# Point defects in crystals that contain phosphorus and their distance to the site's neighbours and change in volume per atom

Below are 12 point defects in crystals that contain phosphorus. Their distance to the site's neighbours and change in volume per atom were calculated with PBE. The program was VASP.

| crystal | crystal structure | defect | mean distance to neighbours (Å) | change in volume (%) |
|---|---|---|---|---|
| Al3B2As3P2 | R3m | O-doped, cell of 30 atoms | 1.64 | −4.067 |
| Al2B3P5 | R3m | Ti-doped, cell of 30 atoms | 2.33 | −1.624 |
| AlInSbP | Cm | Fe-doped, cell of 24 atoms | 2.43 | −1.450 |
| In4AsP3 | R3m | Ga-doped, cell of 32 atoms | 2.46 | −1.375 |
| ZrCoP2 | P4/nmm | 25% Hf | 2.81 | −0.488 |
| GaAlP2 | Cm | 12.5% Zn | 2.38 | −0.168 |
| Al6SbAs4P | P3m1 | Si-doped, cell of 48 atoms | 2.44 | −0.121 |
| ZrRuP | P-62m | 11.1% As | 2.71 | 0.931 |
| Al3Ga3As5P | P3m1 | 6.67% Sn | 2.62 | 1.512 |
| AlGa2B2P5 | R3m | Sn-doped, cell of 30 atoms | 2.51 | 2.385 |
| LaRu2P2 | I4/mmm | Ba-doped, cell of 25 atoms | 3.39 | 2.509 |
| Al2PN | P3m1 | Pb-doped, cell of 36 atoms | 2.59 | 3.356 |

The largest change in volume per atom in the table belongs to Pb-doped Al2PN, at 3.356 %. The smallest belongs to O-doped Al3B2As3P2, at −4.067 %. The distance to the site's neighbours and the change in volume per atom tend to rise together. There may be exceptions. The tendency does not hold for ZrCoP2 with 25% Hf and Sn-doped AlGa2B2P5. The distance to the site's neighbours of ZrCoP2 with 25% Hf is 2.81 Å, that of Sn-doped AlGa2B2P5 is 2.51 Å. The change in volume per atom of ZrCoP2 with 25% Hf is −0.488 %, that of Sn-doped AlGa2B2P5 is 2.385 %, so it is smaller for ZrCoP2 with 25% Hf. Ga-doped In4AsP3 and GaAlP2 with 12.5% Zn also depart from the tendency: Ga-doped In4AsP3 has the larger distance to the site's neighbours (2.46 Å against 2.38 Å), yet its change in volume per atom is smaller (−1.375 % against −0.168 %).